The table below lists the mean nearest-neighbour distance, maximum zone-centre phonon frequency without LO shift, formation energy and minimum optical phonon frequency of 10 crystals that contain sodium, all calculated with PET-OMat-S in UPET 0.3.1.

```json
[
  {"crystal": "Na3In (Fm-3m)", "mean nearest-neighbour distance (Å)": 3.3976, "max. phonon at Γ, no LO shift (cm⁻¹)": 141.24, "formation energy (eV/atom)": -0.0668, "min. optical phonon at Γ (cm⁻¹)": 79.2},
  {"crystal": "NaLaSi4 (Pmmm)", "mean nearest-neighbour distance (Å)": 2.6182, "max. phonon at Γ, no LO shift (cm⁻¹)": 446.81, "formation energy (eV/atom)": -0.2285, "min. optical phonon at Γ (cm⁻¹)": -66.5},
  {"crystal": "NaLaW2Se8 (I-4)", "mean nearest-neighbour distance (Å)": 2.4745, "max. phonon at Γ, no LO shift (cm⁻¹)": 297.46, "formation energy (eV/atom)": -0.6239, "min. optical phonon at Γ (cm⁻¹)": 21.3},
  {"crystal": "NaLiSi2 (C2/c)", "mean nearest-neighbour distance (Å)": 2.5119, "max. phonon at Γ, no LO shift (cm⁻¹)": 546.51, "formation energy (eV/atom)": 0.2511, "min. optical phonon at Γ (cm⁻¹)": 22.3},
  {"crystal": "Na2Cd3Te4 (P-43m)", "mean nearest-neighbour distance (Å)": 2.9442, "max. phonon at Γ, no LO shift (cm⁻¹)": 212.32, "formation energy (eV/atom)": -0.5829, "min. optical phonon at Γ (cm⁻¹)": 34.1},
  {"crystal": "Na4BN2Cl (P4/mmm)", "mean nearest-neighbour distance (Å)": 2.0867, "max. phonon at Γ, no LO shift (cm⁻¹)": 1603.55, "formation energy (eV/atom)": -0.7283, "min. optical phonon at Γ (cm⁻¹)": 82.8},
  {"crystal": "NaCrP2S7 (C2)", "mean nearest-neighbour distance (Å)": 2.1675, "max. phonon at Γ, no LO shift (cm⁻¹)": 566.73, "formation energy (eV/atom)": -0.5093, "min. optical phonon at Γ (cm⁻¹)": 39.2},
  {"crystal": "Na4Zn2CS2 (P4/mmm)", "mean nearest-neighbour distance (Å)": 2.5704, "max. phonon at Γ, no LO shift (cm⁻¹)": 334.37, "formation energy (eV/atom)": -0.0402, "min. optical phonon at Γ (cm⁻¹)": 50.3},
  {"crystal": "Na3CrCl6 (P-31c)", "mean nearest-neighbour distance (Å)": 2.5047, "max. phonon at Γ, no LO shift (cm⁻¹)": 331.70, "formation energy (eV/atom)": -1.7171, "min. optical phonon at Γ (cm⁻¹)": 44.5},
  {"crystal": "NaVP2S7 (C2)", "mean nearest-neighbour distance (Å)": 2.1672, "max. phonon at Γ, no LO shift (cm⁻¹)": 565.01, "formation energy (eV/atom)": -0.5342, "min. optical phonon at Γ (cm⁻¹)": 45.6}
]
```

The mean nearest-neighbour distance and the minimum optical phonon frequency do not appear to be related in any systematic way here. Although their mean nearest-neighbour distance is nearly identical, 2.6182 Å for NaLaSi4 and 2.5704 Å for Na4Zn2CS2, the two differ clearly in minimum optical phonon frequency, with −66.5 cm⁻¹ and 50.3 cm⁻¹. At the top end of the minimum optical phonon frequency values sits Na4BN2Cl with 82.8 cm⁻¹. At the bottom end is NaLaSi4 with −66.5 cm⁻¹.

In the table of phonon frequencies, a negative value stands for an imaginary mode. Where such a value appears, the structure is not stable as given.